Below you will find band gap, mean nearest-neighbour distance, formation energy and lattice parameter c of 6 crystals of space group R3 that contain sulfur. The numbers come from optB88-vdW calculations run in CP2K 2026.2.

```
crystal     band gap (eV)  mean nearest-neighbour distance (Å)  formation energy (eV/atom)  c (Å)
Hf3SeS5             0.969                                 2.55                     -1.8030  17.64
Zr3SeS5             0.704                                 2.58                     -1.7883  17.72
Hf3Se5S             0.668                                 2.63                     -1.5201  18.64
Li2TaNbS6           0.843                                 2.37                     -1.1960  16.91
NaLiTaNbS6          0.881                                 2.39                     -1.1603  16.74
Na2TaNbS6           0.919                                 2.41                     -1.1530  16.57
```

Hf3Se5S comes out on top for lattice parameter c with 18.64 Å, while Na2TaNbS6 sits at the bottom with 16.57 Å. Sorting by formation energy mostly sorts by lattice parameter c in reverse: crystals with a higher formation energy generally show a smaller lattice parameter c. Compare Hf3Se5S with Hf3SeS5: Hf3Se5S has the higher formation energy, -1.5201 eV/atom against -1.8030 eV/atom, and still its lattice parameter c is larger, 18.64 Å against 17.64 Å. For lattice parameter c, the mean is 16.74 Å across the 3 crystals that contain niobium and 18.00 Å across the others.